## Table of mean nearest-neighbour distance, formation energy and maximum zone-centre phonon frequency without LO shift for crystals of space group Imm2

Calculated data: mean nearest-neighbour distance, formation energy and maximum zone-centre phonon frequency without LO shift of 11 crystals of space group Imm2. Method: MACE-MPA-0. Program: MACE. Mean atomic mass does not depend on the calculations. The formula fixes it.

\begin{tabular}{lrrrr}
\hline
crystal & mean nearest-neighbour distance (Å) & formation energy (eV/atom) & max. phonon at Γ, no LO shift (cm⁻¹) & mean atomic mass (u) \\
\hline
Al3Ga2Sb4As & 2.631 & -0.203 & 302 & 78.24 \\
BaMnPbAs & 2.945 & -0.312 & 189 & 118.60 \\
Zn2CdTe3 & 2.716 & -0.490 & 164 & 104.33 \\
MnCrS2 & 2.492 & -0.497 & 246 & 42.76 \\
Al2CoPt2 & 2.509 & -0.536 & 364 & 100.61 \\
Al2CoNi & 2.472 & -0.625 & 348 & 42.90 \\
Ti2NbCN2 & 2.119 & -1.302 & 626 & 38.11 \\
Ca6SiGeO2 & 2.532 & -1.588 & 343 & 37.32 \\
Mg2Cu2SiGeO8 & 1.822 & -1.985 & 759 & 28.89 \\
SrAl2SnO6 & 1.970 & -2.617 & 751 & 35.63 \\
LaTiAl2O6 & 1.963 & -3.133 & 758 & 33.67 \\
\hline
\end{tabular}

For mean nearest-neighbour distance, the top value is 2.945 Å, for BaMnPbAs. The bottom value is 1.822 Å, for Mg2Cu2SiGeO8. A larger mean nearest-neighbour distance mostly goes with a lower maximum zone-centre phonon frequency without LO shift in this table. An example that breaks the trend is Ca6SiGeO2, whose mean nearest-neighbour distance of 2.532 Å is larger than the 2.492 Å of MnCrS2, but whose maximum zone-centre phonon frequency without LO shift of 343 cm⁻¹ is higher than the 246 cm⁻¹ of MnCrS2.